I used Quantum ESPRESSO with rSCAN to calculate the band gaps for 8 crystals of space group Pm-3m. The table gives the values I obtained. The atomic positions and cell shapes come from a relaxation that I had done before with r2SCAN. I added the mean atomic mass for comparison. It is taken from the formula and is not an output of the calculations.

| crystal | band gap (eV) | mean atomic mass (u) |
|---|---|---|
| KB6 | 0.000 | 14.9 |
| CaB6 | 0.000 | 15.0 |
| ScAl3N4 | 2.593 | 22.7 |
| NaLi3Cl4 | 6.673 | 23.2 |
| Na3ClO | 2.669 | 24.1 |
| Na3LiCl4 | 6.064 | 27.2 |
| YAl3N4 | 2.079 | 28.2 |
| LaB6 | 0.000 | 29.1 |

I also checked whether the band gap depends on the mean atomic mass, but the values in the table show no clear link. I split the table into the 3 crystals that contain chlorine and the rest. The first group has a mean band gap of 5.135 eV, the second one of 0.934 eV.